**Crystals that contain nickel: mean nearest-neighbour distance, net spin moment per atom and formation energy**

Using GPAW with PBEsol, the mean nearest-neighbour distance, net spin moment per atom and formation energy were calculated for 13 crystals that contain nickel. The table shows the results. The mean atomic mass follows from the chemical formula alone and did not need any calculation.

\begin{tabular}{lrrrrr}
\hline
crystal & structure & mean nearest-neighbour distance (Å) & mean atomic mass (u) & net moment per atom (μB) & formation energy (eV/atom) \\
\hline
Co2Ni2PdPt3 & P4mm & 2.605 & 115.86 & 0.8 & -0.04 \\
NiPt & P-3m1 & 2.512 & 126.89 & 0.5 & 0.06 \\
NiCu & P2/m & 2.464 & 61.12 & 0.2 & 0.02 \\
ZnNi2O4 & spinel & 1.940 & 35.25 & 0.3 & -1.02 \\
NiCu & CsCl type & 2.420 & 61.12 & 0.1 & 0.09 \\
FeCo2Ni2Pt3 & P4mm & 2.549 & 109.54 & 1.1 & -0.04 \\
MnCo2NiB2 & Cm & 2.097 & 42.19 & 0.5 & -0.30 \\
FeNiPd2 & P4/mmm & 2.623 & 81.84 & 1.1 & -0.06 \\
Co2NiSn & Heusler & 2.533 & 73.82 & 0.6 & 0.03 \\
Fe2Ni & cubic Laves & 2.418 & 56.79 & 1.6 & 0.20 \\
CoNiCu2 & Cm & 2.425 & 61.18 & 0.5 & 0.10 \\
AlCoNiCu & P4mm & 2.440 & 52.04 & 0.4 & -0.13 \\
YNi2Pt3 & Cmmm & 2.587 & 131.92 & 0.0 & -0.60 \\
\hline
\end{tabular}

The mean nearest-neighbour distance ranges from 1.940 Å for ZnNi2O4 to 2.623 Å for FeNiPd2. In most cases, a crystal with a larger mean nearest-neighbour distance also has a higher mean atomic mass. Compare FeNiPd2 with NiPt. The mean nearest-neighbour distance of FeNiPd2 is larger (2.623 Å against 2.512 Å), while its mean atomic mass is lower (81.84 u against 126.89 u). NiPt and Co2NiSn have nearly the same mean nearest-neighbour distance (2.512 Å and 2.533 Å), but clearly different values of mean atomic mass: 126.89 u and 73.82 u.